# Table of effective electron mass, Poisson's ratio, electronic permittivity and static permittivity: crystals of four elements

The table below lists the effective electron mass, Poisson's ratio, electronic permittivity and static permittivity of 7 crystals of four elements, all calculated with PBEsol in the unnamed plane-wave code.

```
crystal      structure  electron mass (mₑ)  Poisson's ratio  electronic relative permittivity  static relative permittivity
Cd2BiSbO6           R3                0.87           0.3532                             5.675                          20.6
Si3GeSn2N8          Cc                0.36           0.2940                             5.116                          11.0
Si6GeSn5N16         P1                0.34           0.2869                             5.261                          11.8
Si3Ge2SnN8          Cc                0.35           0.2834                             4.898                           9.9
La2ScAlO6         C2/m                0.95           0.2916                             4.993                          29.3
Li3Al2GaO6          Cm                0.38           0.2880                             3.317                           9.2
Sc2AlGaN4          I-4                1.66           0.3487                             6.239                          11.7
```

The Poisson's ratio is highest for Cd2BiSbO6 and lowest for Si3Ge2SnN8, with values of 0.3532 and 0.2834 respectively. There is a general tendency for the effective electron mass to increase along with the Poisson's ratio, with some departures from it. One departure concerns Cd2BiSbO6 and La2ScAlO6. The Poisson's ratio is 0.3532 for Cd2BiSbO6 and 0.2916 for La2ScAlO6, while the effective electron mass is 0.87 mₑ and 0.95 mₑ respectively, so the effective electron mass of Cd2BiSbO6 is smaller despite the higher Poisson's ratio. For the 3 entries that contain germanium, the Poisson's ratio averages 0.2881. The corresponding mean for the other entries is 0.3204.